Computed volume per atom, formation energy and transverse speed of sound of crystals of three elements

We calculated the volume per atom, formation energy and transverse speed of sound of 13 crystals of three elements with SevenNet-l3i5 in SevenNet 0.13.0. The table gives the values.

| crystal | volume per atom (Å³) | formation energy (eV/atom) | transverse speed of sound (km/s) |
|---|---|---|---|
| Ti4CrN5 (I4/m) | 9.5 | -1.48 | 4.48 |
| ScNbO4 (Cmmm) | 12.3 | -2.96 | 4.23 |
| BaRuO3 (cubic perovskite) | 13.4 | -1.71 | 3.08 |
| Ni4Si3Ge (R3) | 11.9 | -0.37 | 2.07 |
| TiAlP2 (P-4m2) | 21.6 | -0.60 | 3.08 |
| ZrW2Si2 (I4/mmm) | 17.3 | -0.42 | 2.30 |
| Ba4SO3 (Cmce) | 24.8 | -2.27 | 1.99 |
| La4Te3N2 (Pnnm) | 30.6 | -1.64 | 1.95 |
| BaSc4Si3 (P4/mmm) | 24.2 | -0.49 | 2.78 |
| Ge6Se5S (P2/m) | 22.5 | -0.20 | 2.48 |
| Al4SbP3 (Amm2) | 22.9 | -0.47 | 3.39 |
| Si2Ge3Sn (P3m1) | 24.2 | 0.05 | 2.52 |
| Zr3C2N (I4/mmm) | 12.9 | -1.19 | 4.59 |

Si2Ge3Sn gave the highest formation energy of all the crystals listed (0.05 eV/atom), and ScNbO4 gave the lowest formation energy (-2.96 eV/atom). Comparing the transverse speed of sound with the formation energy gave no clear pattern for the crystals in the table. We compared the 3 crystals that contain oxygen with the rest: their mean formation energy was -2.31 eV/atom, compared with -0.68 eV/atom for the others.